Films that contain niobium compared by mean nearest-neighbour distance and surface energy

The table below lists the mean nearest-neighbour distance and surface energy of 12 films that contain niobium. I calculated all values with PET-OMat-S in UPET 0.3.1.

| crystal | crystal structure | film | mean nearest-neighbour distance (Å) | surface energy (J/m²) |
|---|---|---|---|---|
| TiNbO4(100) | Cmmm | 6.6 Å | 1.9219 | 0.457 |
| Nb5VN3(010) | Cm | 9.1 Å | 2.0587 | 2.398 |
| Zr2NbN3(10-10) | P-3m1 | 8.3 Å | 2.1381 | 2.198 |
| Ti3Ta2NbC6(100) | C2/m | 4.7 Å | 2.1481 | 3.423 |
| TaNbC2(010) | C2/m | 4.7 Å | 2.1810 | 2.967 |
| TaNbW2Si8(010) | Cmm2 | 4.0 Å | 2.5397 | 2.073 |
| Nb2MoSi6(001) | C222 | 13.1 Å | 2.5555 | 1.828 |
| TiNb2Mo3(110) | P4/mmm | 4.5 Å | 2.5789 | 2.276 |
| NbW2(001) | I4/mmm | 9.7 Å | 2.7005 | 4.169 |
| YNbPd(110) | I4mm | 6.8 Å | 2.7375 | 1.020 |
| NbMo(010) | Cmmm | 18.2 Å | 2.7565 | 2.381 |
| MgNbPt2(110) | P4/mmm | 10.1 Å | 2.7645 | 1.810 |

I looked for a link between the mean nearest-neighbour distance and the surface energy in these crystals and did not find a clear one. The surface energies range from 0.457 J/m² for TiNbO4(100) up to 4.169 J/m² for NbW2(001).